## Crystals that contain arsenic: calculated density and mean nearest-neighbour distance

Table 1 gives calculated values of density and mean nearest-neighbour distance for 12 crystals that contain arsenic. The calculations used TM and were run in VASP 6.6.1.

| crystal | density (g/cm³) | mean nearest-neighbour distance (Å) |
|---|---|---|
| Ac2AsH2Br (P-3m1) | 7.54 | 2.72 |
| Ac4AsPH4Br2 (C2/m) | 7.37 | 2.70 |
| Cu3AsSe4 (P-43m) | 5.73 | 2.38 |
| InAs (wurtzite) | 5.61 | 2.63 |
| AlIn3As3N (P3m1) | 5.45 | 2.40 |
| Sc2AsTe (R-3m) | 5.41 | 2.76 |
| Al2SbAs (P4/mmm) | 5.10 | 2.72 |
| Sc2AsSe (R-3m) | 5.02 | 2.70 |
| Sc2AsS (R-3m) | 4.33 | 2.66 |
| SrBiAsS6 (P312) | 4.10 | 2.46 |
| AlAs (P4_2/mnm) | 3.57 | 2.43 |
| Li3As (Fm-3m) | 2.89 | 2.61 |

The mean nearest-neighbour distance varies without a clear dependence on the density. In the series Sc2AsS 4.33 g/cm³, Sc2AsSe 5.02 g/cm³, Sc2AsTe 5.41 g/cm³, one element moves down a group while the rest stays fixed. The density rises at every step.

These calculations leave open whether each crystal can be prepared. A number of them exist only on paper.